**Crystals of space group P4/mmm that contain copper: maximum atomic spin moment, Fermi velocity and mean nearest-neighbour distance**

Calculations with PBE in Quantum ESPRESSO 7.5 gave the maximum atomic spin moment, Fermi velocity and mean nearest-neighbour distance of 9 crystals of space group P4/mmm that contain copper, which are collected in this table.

```
crystal  max. spin moment of an atom (μB)  mean Fermi velocity (×10⁵ m/s)  mean nearest-neighbour distance (Å)
MnCu3                                3.41                            5.16                                2.553
FeCu3                                2.66                            4.44                                2.540
MnAl2Cu                              2.27                            4.52                                2.597
CoCu3                                1.57                            3.05                                2.494
CoCuHg2                              1.50                            2.81                                2.765
CuHg2Ru                              1.04                            3.98                                2.805
ZrTiCu2                              0.37                            2.32                                2.688
MgTiCu2                              0.31                            3.65                                2.664
TaCo2Cu                              0.17                            1.90                                2.541
```

The Fermi velocity tended to follow the maximum atomic spin moment. Crystals whose maximum atomic spin moment was larger generally showed a higher Fermi velocity. One counterexample was CoCu3, whose maximum atomic spin moment of 1.57 μB was larger than that of CuHg2Ru, at 1.04 μB. Its Fermi velocity, 3.05 ×10⁵ m/s, was nevertheless lower than the 3.98 ×10⁵ m/s found for CuHg2Ru. Another exception concerned CoCuHg2 and MgTiCu2. Although CoCuHg2 had the larger maximum atomic spin moment, at 1.50 μB against 0.31 μB, its Fermi velocity was lower, at 2.81 ×10⁵ m/s against 3.65 ×10⁵ m/s for MgTiCu2. The calculated Fermi velocity was highest for MnCu3 (5.16 ×10⁵ m/s) and lowest for TaCo2Cu (1.90 ×10⁵ m/s).